For 18 crystals that contain barium we calculated the band gap on the k-point mesh and maximum atomic spin moment with PBE+U in VASP 6.6.1, and the table collects those values. A gap below 0.1 eV counts as zero.

```
crystal,structure,gap on the k-point mesh (eV),max. spin moment of an atom (μB)
CsBaVF7,Cmcm,2.15,1.0
BaSr2Ni6O12,P-6,0.00,1.6
Ba4VAuO6,Cmcm,0.64,1.7
Ba5V4NiO15,Cmmm,0.00,1.8
BaNb2V2O9,Cmc2_1,1.14,1.9
Ba3TiV2O9,P-3m1,0.28,2.2
Ba5CrNi2O10,I4/mmm,0.00,2.6
Ba4CrRe2O12,R-3m,0.00,2.8
BaCr2Sb2O7,C2,1.84,2.9
Ba2CoRuO6,P3m1,0.00,2.9
Ba2ScFeO5,Imma,2.66,4.1
Ba2MnTeO6,I4/mmm,1.12,4.6
BaCa3Mn4F16,Cm,3.44,4.7
Ba3EuF8,P4mm,2.52,6.7
Ba2EuAl3Ga2,P6_3/mmc,0.00,6.8
BaEu2Au2,R-3,0.00,6.8
Ba2GdRuO6,C2/m,0.37,6.8
Ba2GdReO6,Fm-3m,0.00,6.9
```

Compare Ba3EuF8 and BaEu2Au2. Their maximum atomic spin moment is nearly the same, 6.7 μB and 6.8 μB, but their band gap on the k-point mesh differs clearly, 2.52 eV against 0.00 eV. If you try to match maximum atomic spin moment against band gap on the k-point mesh, nothing systematic comes out here. For the band gap on the k-point mesh, the 3 crystals that contain fluorine give a mean of 2.70 eV, and all the others a mean of 0.54 eV.